The following table gives formation energy, minimum direct gap and volume per atom for 13 crystals of three elements. These are calculated values, obtained with the unnamed code at the r2SCAN+D3(BJ) level.

| crystal | formation energy (eV/atom) | minimum direct gap (eV) | volume per atom (Å³) |
|---|---|---|---|
| Ca2Al2Se5 (P-3m1) | -1.5364 | 1.4 | 25.626 |
| Ga7As6P (R3) | -0.4558 | 1.3 | 22.040 |
| MgSn5O6 (Pmm2) | -1.5755 | 1.8 | 17.173 |
| LiAsI4 (C2/m) | -0.8237 | 1.7 | 33.399 |
| Te6H2C7 (P-1) | 0.6344 | 0.6 | 20.871 |
| TiSnS4 (P-6m2) | -0.8205 | 0.7 | 21.006 |
| AsPTe3 (C2/m) | 0.1078 | 0.3 | 27.060 |
| Zr3TiO8 (Pm-3m) | -3.5442 | 2.1 | 10.474 |
| ZrSiO4 (I4_1/amd) | -3.4609 | 5.5 | 10.874 |
| Lu2Zr2O7 (Fd-3m) | -3.7479 | 2.9 | 12.670 |
| ScNbS4 (I-4) | -1.3257 | 2.3 | 26.992 |
| La2Si2O7 (P2_1/m) | -3.4965 | 5.5 | 14.661 |
| GeBiTe3 (P-31m) | -0.1886 | 0.6 | 34.137 |

A higher formation energy tends to go with a larger volume per atom, although not in every case. Te6H2C7 and LiAsI4 are an exception: the formation energy of Te6H2C7 is higher (0.6344 eV/atom against -0.8237 eV/atom), but its volume per atom of 20.871 Å³ is smaller than that of LiAsI4 (33.399 Å³).

The formation energy hardly differs between LiAsI4 and TiSnS4 (-0.8237 eV/atom, -0.8205 eV/atom), whereas the volume per atom does (33.399 Å³, 21.006 Å³). For volume per atom, the extremes are GeBiTe3 at 34.137 Å³ and Zr3TiO8 at 10.474 Å³, the former being the largest and the latter the smallest in the table.